Formation energy, volume per atom and effective electron mass across crystals that contain silicon

Table entries give the formation energy, volume per atom and effective electron mass for 10 crystals that contain silicon. These values come from PBE calculations carried out in the unnamed code. The mean atomic mass is determined by the formula and does not depend on the calculations.

| crystal | formation energy (eV/atom) | volume per atom (Å³) | electron mass (mₑ) | mean atomic mass (u) |
|---|---|---|---|---|
| ZrSi3O8 (P2/m) | -2.6402 | 9.2 | 0.830 | 25 |
| SiO2 (rutile) | -2.5878 | 8.0 | 0.420 | 20 |
| HfSi4Ge2SnO16 (C2) | -2.3350 | 16.9 | 0.748 | 34 |
| Al2Ga2SiGeO10 (P1) | -2.3224 | 12.0 | 0.382 | 28 |
| Hf3Si3N8 (P-6) | -1.0956 | 13.7 | 0.430 | 52 |
| Si3N4 (P31c) | -1.0604 | 10.7 | 0.711 | 20 |
| MgZnSi2P4 (P2_1) | -0.3778 | 20.3 | 0.299 | 34 |
| Si2Ge3SnN8 (Pm) | -0.2154 | 12.7 | 0.292 | 36 |
| ZnHgSiTe4 (I-4) | -0.1944 | 33.5 | 0.126 | 115 |
| Si2GePb3C6 (P31m) | 0.9037 | 14.7 | 0.102 | 69 |

The volume per atom ranges from 8.0 Å³ for SiO2 to 33.5 Å³ for ZnHgSiTe4. The table shows a tendency for the mean atomic mass to grow as the volume per atom grows. MgZnSi2P4 and Hf3Si3N8 run against this tendency. MgZnSi2P4 has the larger volume per atom (20.3 Å³ against 13.7 Å³), yet its mean atomic mass is lower (34 u against 52 u).